## Crystals of space group Pmm2: densities of states near the Fermi level

For 7 crystals of space group Pmm2, the densities of states near the Fermi level were calculated at the r2SCAN level in VASP. The results are tabulated below. All calculations used structures previously relaxed at the PBEsol level. The mean atomic mass column was taken from the formula, not from the calculations.

| crystal | mean atomic mass (u) | DOS within 0.2 eV of the Fermi level (states/eV per atom) |
|---|---|---|
| Ag3Sb | 111.3 | 0.272 |
| ZrHf3Si2Ge2 | 103.5 | 0.371 |
| Cu6SiSn | 66.0 | 0.232 |
| Ni3Cu3Sn2 | 75.5 | 0.479 |
| GaAg6Sb | 104.8 | 0.268 |
| Ni3Ag3Sn2 | 92.1 | 0.560 |
| Ni3Au3Sn2 | 125.6 | 0.553 |

The upper end of the density of states near the Fermi level range was 0.560 states/eV per atom, for Ni3Ag3Sn2. The lower end was 0.232 states/eV per atom, for Cu6SiSn. No clear relation between the mean atomic mass and the density of states near the Fermi level was found in this table. Replacing one element by the next one down its group did not change the density of states near the Fermi level in one direction (Ni3Cu3Sn2 0.479 states/eV per atom, Ni3Ag3Sn2 0.560 states/eV per atom, Ni3Au3Sn2 0.553 states/eV per atom).